**A table of crystals that contain gallium and their minimum direct gaps**

For a first look at crystals that contain gallium, the table shows the minimum direct gaps of 17 of them, as calculated with GLLB-SC in GPAW. Keep in mind that the structures were first relaxed with r2SCAN, and only then were the values calculated with another method. The mean atomic mass only depends on which atoms are in the formula, so it is not part of the calculated results.

| crystal | minimum direct gap (eV) | mean atomic mass (u) |
|---|---|---|
| Al2GaInO6 (R3) | 5.9 | 33 |
| GaAlN2 (Pmn2_1) | 4.6 | 31 |
| GaBN2 (P3m1) | 4.5 | 27 |
| AlGa2N3 (Imm2) | 4.0 | 35 |
| CaGa2Se4 (I-4) | 3.9 | 71 |
| ZnGa2S4 (I-42m) | 3.5 | 48 |
| Al3Ga2InN6 (Cm) | 3.4 | 35 |
| GaN (rock salt) | 3.3 | 42 |
| Sc5GaN6 (Amm2) | 2.7 | 32 |
| Ga3InP4 (I-42m) | 2.3 | 56 |
| Ga3InN4 (P6_3mc) | 2.2 | 48 |
| GaTlS2 (I4/mcm) | 1.8 | 85 |
| Ga2AsP (R3m) | 1.8 | 61 |
| GaB2As3 (Imm2) | 1.3 | 53 |
| ScAlGaInAs4 (Pm) | 1.2 | 70 |
| GaAs (wurtzite) | 1.0 | 72 |
| SrGaSnH (P3m1) | 0.9 | 69 |

Of all the crystals in the table, Al2GaInO6 has the largest minimum direct gap, 5.9 eV, and SrGaSnH has the smallest, 0.9 eV. As a general tendency, the mean atomic mass is lower where the minimum direct gap is larger. CaGa2Se4 and Ga3InN4 go against this. With 3.9 eV, CaGa2Se4 has the larger minimum direct gap (for Ga3InN4 it is 2.2 eV), but the mean atomic mass of CaGa2Se4, 71 u, is higher than that of Ga3InN4, 48 u. On average, the minimum direct gap is 1.3 eV for the 4 crystals that contain arsenic and 3.3 eV for the remaining ones.